This report covers 10 crystals that contain bromine. Their Poisson's ratio, effective hole mass, mean nearest-neighbour distance and bulk modulus were obtained from LDA calculations carried out in SIESTA 5.4.2 and are given in the following table. These calculations leave open whether all of the crystals can actually be made, and some of them have so far existed only on paper.

| crystal | structure | Poisson's ratio | hole mass (mₑ) | mean nearest-neighbour distance (Å) | bulk modulus (GPa) |
|---|---|---|---|---|---|
| InSb2BrO4 | P4/mmm | 0.2813 | 0.66 | 2.324 | 91.48 |
| Cu4BrCl3 | P-43m | 0.4330 | 0.74 | 2.288 | 68.82 |
| Cu4Br3Cl | P-43m | 0.4242 | 0.58 | 2.318 | 63.50 |
| Hf2BrN2Cl | R3m | 0.3065 | 0.96 | 2.314 | 62.69 |
| Mg4AsBr3Cl2 | P-62m | 0.3782 | 2.80 | 2.544 | 39.12 |
| Mg4AsBr4Cl | P-6 | 0.3835 | 1.77 | 2.561 | 37.52 |
| Mg4AsBr5 | P-62m | 0.3904 | 1.50 | 2.591 | 35.71 |
| Li6IBrCl4 | Cmmm | 0.2214 | 0.74 | 2.483 | 34.49 |
| KMgHBr2 | Pmmm | 0.2589 | 1.37 | 2.501 | 34.28 |
| NaLiBr2 | P4/mmm | 0.2534 | 0.83 | 2.802 | 29.14 |

In general, the higher the bulk modulus, the smaller the mean nearest-neighbour distance, with some exceptions. InSb2BrO4 and Hf2BrN2Cl form an exception: the higher bulk modulus belongs to InSb2BrO4 (91.48 GPa, compared with 62.69 GPa), whereas its mean nearest-neighbour distance (2.324 Å) is larger than that of Hf2BrN2Cl (2.314 Å). The tendency is not followed by Mg4AsBr3Cl2 and Li6IBrCl4 either. For Mg4AsBr3Cl2 the bulk modulus is 39.12 GPa and for Li6IBrCl4 it is 34.49 GPa, so that Mg4AsBr3Cl2 has the higher bulk modulus. Its mean nearest-neighbour distance, however, is larger: 2.544 Å for Mg4AsBr3Cl2 against 2.483 Å for Li6IBrCl4. A distinction can be drawn between the 4 crystals that contain magnesium, with a mean bulk modulus of 36.66 GPa, and the rest, with 58.35 GPa.